**Crystals of space group P-6m2: volume per atom, elastic constant C13 and Young's modulus**

For 10 crystals of space group P-6m2, the volume per atom, elastic constant C13 and Young's modulus were calculated with optB88-vdW in CP2K 2026.2, and the results are collected below.

| crystal | volume per atom (Å³) | C13 (GPa) | Young's modulus (GPa) |
|---|---|---|---|
| B2PN | 12.43 | 3 | 111.3 |
| GaInSe2 | 28.29 | 11 | 41.5 |
| WMo3Te8 | 27.26 | 11 | 59.9 |
| WMoTe2Se2 | 24.01 | 11 | 68.5 |
| NbWMo2S8 | 18.56 | 12 | 89.2 |
| InSe | 30.82 | 13 | 33.8 |
| ZrWTe2S2 | 23.48 | 15 | 25.7 |
| ReWSe2S2 | 19.54 | 22 | 76.2 |
| HfVN2 | 10.19 | 143 | 371.0 |
| NbMoN2 | 10.72 | 193 | 460.6 |

At 30.82 Å³, the volume per atom of InSe is the largest in the table. At the other end stands HfVN2, whose volume per atom of 10.19 Å³ is the smallest. On the whole, the Young's modulus is lower where the volume per atom is larger, although the rule is not strict.

One exception is GaInSe2, which has a larger volume per atom than ZrWTe2S2 (28.29 Å³ against 23.48 Å³) but a higher Young's modulus (41.5 GPa against 25.7 GPa). The 3 crystals that contain nitrogen have a mean volume per atom of 11.11 Å³, against 24.57 Å³ for the others.

Calculations of this kind do not tell us whether all of these crystals can actually be made, and some of them exist only on paper.